**Tin-doped crystals and their change in volume per atom and distance to the site's neighbours**

Calculations with MACE-MPA-0 in MACE provided the change in volume per atom and distance to the site's neighbours for the 15 tin-doped crystals in the following table.

```
crystal,crystal structure,defect,change in volume (%),mean distance to neighbours (Å)
AlGa,R-3m,"Sn-doped, cell of 32 atoms",2.126,3.005
Li3TlTe3,Pm-3m,"Sn-doped, cell of 28 atoms",-0.903,2.962
Si2C,P-3m1,"Sn-doped, cell of 24 atoms",18.666,2.929
LaAl3Ag,I4mm,"Sn-doped, cell of 45 atoms",0.818,2.799
AlGaIn4As2P4,C222,"Sn-doped, cell of 24 atoms",1.609,2.762
GaFe3,Cu3Au type,"Sn-doped, cell of 32 atoms",1.811,2.660
Ge,diamond,"Sn-doped, cell of 32 atoms",1.360,2.615
Fe3Ge,Fm-3m,"Sn-doped, cell of 32 atoms",1.767,2.589
Al2InP3,Cmc2_1,"Sn-doped, cell of 36 atoms",-0.158,2.579
AlGa2B2P5,R3m,"Sn-doped, cell of 30 atoms",2.143,2.548
Si5C,P-6m2,"Sn-doped, cell of 36 atoms",1.512,2.545
Al3Ga2P4N,Cm,"Sn-doped, cell of 30 atoms",1.263,2.497
AlCo2Si2,P-3m1,"Sn-doped, cell of 45 atoms",1.266,2.479
Hf4CN2,I-4m2,"Sn-doped, cell of 35 atoms",0.784,2.410
GaInCu2O4,Pmma,"Sn-doped, cell of 32 atoms",2.366,2.127
```

No clear connection between distance to the site's neighbours and change in volume per atom appears in these data.